Summary of electron affinity and minimum direct gap for films with (010) faces that contain arsenic

Below are 6 films with (010) faces that contain arsenic. Their electron affinity and minimum direct gap were calculated using HSE06+D3(BJ) as implemented in VASP 6.6.1. Relaxation of the structures had been done with r2SCAN ahead of these runs.

| crystal | crystal structure | film | electron affinity (eV) | minimum direct gap (eV) |
|---|---|---|---|---|
| Ga4Sb3As(010) | Cm | 8.5 Å | 3.723 | 1.6 |
| Al2InSb2As(010) | Cm | 8.7 Å | 3.737 | 1.7 |
| Ga3Sb2As(010) | Imm2 | 19.0 Å | 3.940 | 1.0 |
| In3AsPN(010) | Cm | 8.1 Å | 4.045 | 1.6 |
| GaIn2SbAs2(010) | Imm2 | 6.4 Å | 4.080 | 1.3 |
| GaIn2Sb2As(010) | Imm2 | 13.3 Å | 4.190 | 0.6 |

The minimum direct gap generally runs against the electron affinity: where one is larger, the other is usually smaller. The tendency does not hold for Al2InSb2As(010) against Ga4Sb3As(010): the electron affinity is larger for Al2InSb2As(010) (3.737 eV against 3.723 eV), whereas its minimum direct gap is larger (1.7 eV against 1.6 eV). Of these crystals, Al2InSb2As(010) has the largest minimum direct gap, at 1.7 eV, whilst GaIn2Sb2As(010) has the smallest minimum direct gap, at 0.6 eV.